Listed below are the minimum optical phonon frequency and density of 10 crystals of space group R-3m. All values are calculated, with LDA as the method and CP2K as the program.

```
crystal	min. optical phonon at Γ (cm⁻¹)	density (g/cm³)
CuO2	273.12	5.609
Al2SbP	112.20	4.532
LaAgO2	87.22	6.183
In2SbP	81.53	6.788
Ca3ZnO4	80.16	4.268
CoNiGe4	75.19	7.869
Y2Se3	58.30	5.206
PbSnS2	29.71	6.807
CdPbI4	16.09	6.268
In2S3	-84.69	5.095
```

The density ranges from 4.268 g/cm³ for Ca3ZnO4 to 7.869 g/cm³ for CoNiGe4. A comparison of minimum optical phonon frequency and density across the table reveals no clear trend. For In2SbP and Ca3ZnO4, the minimum optical phonon frequencies agree closely, at 81.53 cm⁻¹ and 80.16 cm⁻¹, whereas the densities, 6.788 g/cm³ and 4.268 g/cm³, are clearly distinct.

As is customary, imaginary phonon frequencies are reported in the table as negative numbers. Their occurrence indicates that this form of the structure is not stable.